Crystals of the NiAs type: maximum atomic spin moment and Fermi velocity

Here are 7 crystals of the NiAs type. Their maximum atomic spin moment and Fermi velocity were calculated with PBE in Quantum ESPRESSO.

```
crystal  max. spin moment of an atom (μB)  mean Fermi velocity (×10⁵ m/s)
CoSn                                  1.0                            4.69
MnSb                                  3.2                            4.27
FeSi                                  1.0                            3.73
MnAs                                  3.0                            3.57
MnP                                   2.0                            3.17
CoIr                                  1.8                            3.08
VSe                                   2.1                            2.66
```

- At 4.69 ×10⁵ m/s, the Fermi velocity of CoSn is the highest here. The Fermi velocity of VSe, 2.66 ×10⁵ m/s, is the lowest.
- There is no clear relation between the Fermi velocity and the maximum atomic spin moment in this table.
- Down the group, the Fermi velocity goes up step by step (MnP 3.17 ×10⁵ m/s, MnAs 3.57 ×10⁵ m/s, MnSb 4.27 ×10⁵ m/s).